Point defects in crystals that contain indium: defect formation energy and outward shift of the neighbours

The table below lists the defect formation energy and outward shift of the neighbours of 9 point defects in crystals that contain indium, all calculated with r2SCAN in VASP 6.6.1.

```
crystal,crystal structure,defect,defect formation energy (eV),mean outward shift of neighbours (Å)
Ga3InSb4,P-4m2,"Sb-on-Ga antisite (site 1 of 2), cell of 32 atoms",1.93,0.25
AlInO3,Cm,"In-on-Al antisite (4-fold site), cell of 30 atoms",3.76,0.24
InCuO2,R-3m,"In-on-Cu antisite, cell of 28 atoms",0.28,0.12
Al3InC3,P-6m2,"C vacancy (5-fold site), cell of 27 atoms",1.21,0.11
InN,wurtzite,"N vacancy, cell of 35 atoms",1.63,-0.05
In3AsP2,Pmm2,"In vacancy (site 1 of 4), cell of 23 atoms",4.49,-0.19
AlIn5N6,P3m1,"Al-on-In antisite (site 2 of 5), cell of 36 atoms",-2.90,-0.22
Al5InSb3As3,P3m1,"As vacancy (next to 4 Al), cell of 35 atoms",4.20,-0.22
In2SbP,P3m1,"P vacancy, cell of 35 atoms",2.20,-0.36
```

Reading down the defect formation energy column, the In vacancy in In3AsP2 has the highest value at 4.49 eV, and the Al-on-In antisite in AlIn5N6 has the lowest at −2.90 eV. The outward shift of the neighbours and the defect formation energy do not seem to follow each other here in any clear way.

We treat the defects as neutral and take the energies for atoms exchanged with the pure elements.